### Results for films with (010) faces that contain silicon: surface energy and mean nearest-neighbour distance

The surface energy and mean nearest-neighbour distance of 9 films with (010) faces that contain silicon were obtained from PET-OMAD-S calculations performed with UPET 0.3.1 and are collected in the table.

| crystal | crystal structure | film | surface energy (J/m²) | mean nearest-neighbour distance (Å) |
|---|---|---|---|---|
| ZrTiSi4(010) | Amm2 | 9.0 Å | 2.00 | 2.500 |
| PtIrSi2(010) | Pmc2_1 | 6.1 Å | 2.09 | 2.315 |
| WSiGe(010) | Cmmm | 4.0 Å | 1.98 | 2.585 |
| Si2GeC5(010) | Cm | 6.0 Å | 2.18 | 1.629 |
| MoSiGe(010) | P2_1/m | 3.4 Å | 2.11 | 2.456 |
| NiSi(010) | Pmmn | 8.2 Å | 1.87 | 2.306 |
| Pd2SiGe(010) | Pmc2_1 | 6.3 Å | 1.66 | 2.406 |
| Ni3Pd2PtSi3(010) | Amm2 | 5.3 Å | 1.96 | 2.325 |
| HfTiSi2(010) | P2_1/m | 5.6 Å | 2.04 | 2.487 |

Of all entries, WSiGe(010) has the largest mean nearest-neighbour distance and Si2GeC5(010) the smallest, with 2.585 Å and 1.629 Å respectively. No systematic dependence of the surface energy on the mean nearest-neighbour distance can be discerned from these data.